Below you will find 9 films that contain tellurium with their band gap, surface energy, electron affinity and ionisation energy, all of them computed with PBEsol in Quantum ESPRESSO.

| crystal | crystal structure | film | band gap (eV) | surface energy (J/m²) | electron affinity (eV) | ionisation energy (eV) |
|---|---|---|---|---|---|---|
| Sc2GeTe4(100) | I-4m2 | 14.6 Å | 0.43 | 0.3 | 4.366 | 4.79 |
| AgBiTeO(100) | P4/nmm | 4.1 Å | 0.43 | 0.5 | 3.810 | 4.24 |
| Sc2GeTe2Se2(010) | Imm2 | 5.7 Å | 0.73 | 0.3 | 4.282 | 5.01 |
| Pb2TeS(010) | C2/m | 17.6 Å | 0.75 | 0.3 | 3.923 | 4.67 |
| GeSnTeS(11-20) | R3m | 4.1 Å | 1.01 | 0.2 | 3.839 | 4.85 |
| TeO2(001) | P4_32_12 | 5.6 Å | 1.17 | 1.0 | 4.798 | 5.97 |
| HgTe(110) | zinc blende | 4.6 Å | 1.27 | 0.1 | 3.706 | 4.98 |
| Zn2Cd2TeSe3(010) | Cm | 6.3 Å | 1.79 | 0.3 | 3.822 | 5.62 |
| ZnTe(11-20) | wurtzite | 4.3 Å | 2.76 | 0.3 | 2.859 | 5.62 |

On average, the band gap is 0.72 eV for the 3 crystals that contain germanium and 1.36 eV for the remaining ones. Crystals with a higher ionisation energy mostly have a larger band gap as well. This does not hold for Sc2GeTe2Se2(010) and GeSnTeS(11-20). Although Sc2GeTe2Se2(010) has a higher ionisation energy, 5.01 eV against 4.85 eV, its band gap of 0.73 eV is smaller than the 1.01 eV of GeSnTeS(11-20).